## Net spin moment per atom and density of crystals of space group Pmmm

The table lists the net spin moment per atom and density of 16 crystals of space group Pmmm, calculated with PBEsol in Quantum ESPRESSO. Mean atomic mass is set by the formula alone and is not a calculated quantity.

```
crystal      net moment per atom (μB)  density (g/cm³)  mean atomic mass (u)
Ti2NbVO8                        0.135             4.81                 30.63
SrCaZrMnO6                      0.300             5.05                 36.99
HfTi2WO8                        0.079             7.30                 48.84
Mn3Ga2Co3N2                     0.202             8.34                 50.91
Fe2CoNi                         1.815             8.80                 57.33
MnFe2Co3Ni2                     1.768             8.81                 57.60
Fe3Co3Ni2                       1.742             8.94                 57.72
InNi3                           0.114             9.62                 72.72
FeNiPdRh                        1.219            10.58                 80.97
Fe3Co3Pb2C2                     0.577            11.31                 78.28
MnCoNiPt                        1.154            12.86                 91.91
CoNi2W                          0.000            12.90                 90.04
TaCoNiRu                        0.209            13.13                 99.91
FeNiPdPt                        1.179            13.22                104.01
MnFe2Ni2Pt3                     1.471            14.03                108.66
Fe2Ni3Pt3                       1.199            14.41                109.13
```

No clear link between net spin moment per atom and mean atomic mass appears in these data. The 8 crystals that contain iron have a mean net spin moment per atom of 1.371 μB, the others 0.274 μB. The largest net spin moment per atom in the table belongs to Fe2CoNi (1.815 μB), the smallest to CoNi2W (0.000 μB).